# Computed density, Young's modulus and elastic constant C11 for a set of crystals that contain gallium

Calculated values of density, Young's modulus and elastic constant C11 are reported here for 9 crystals that contain gallium. They were obtained with MACE at the MACE-MPA-0 level. We note that the mean atomic mass follows from the composition and was not computed.

```
crystal,structure,density (g/cm³),Young's modulus (GPa),mean atomic mass (u),C11 (GPa)
Ga3Sb2As,I-4m2,5.26,68.55,87.9,91.87
Ga4InAs5,R3m,5.13,69.92,76.8,101.11
TiGaNiCu,P4mm,7.38,91.29,60.0,134.35
Ga2Fe,P4/mmm,7.32,110.48,65.1,153.17
HfGa2Co2,I4/mmm,9.87,110.51,87.2,166.40
ZnGa4CdO8,F-43m,6.11,160.19,41.8,203.75
GaCo4Ni3,P4/mmm,8.87,221.89,60.2,276.01
GaInO3,R32,6.69,189.53,46.5,293.02
ScGaO3,R3,4.72,184.75,32.5,296.28
```

There is a broad tendency for the Young's modulus to increase with the elastic constant C11: entries with a higher elastic constant C11 mostly show a higher Young's modulus. ScGaO3 and GaCo4Ni3 depart from this trend: ScGaO3 has the higher elastic constant C11 (296.28 GPa against 276.01 GPa), yet its Young's modulus is lower (184.75 GPa against 221.89 GPa).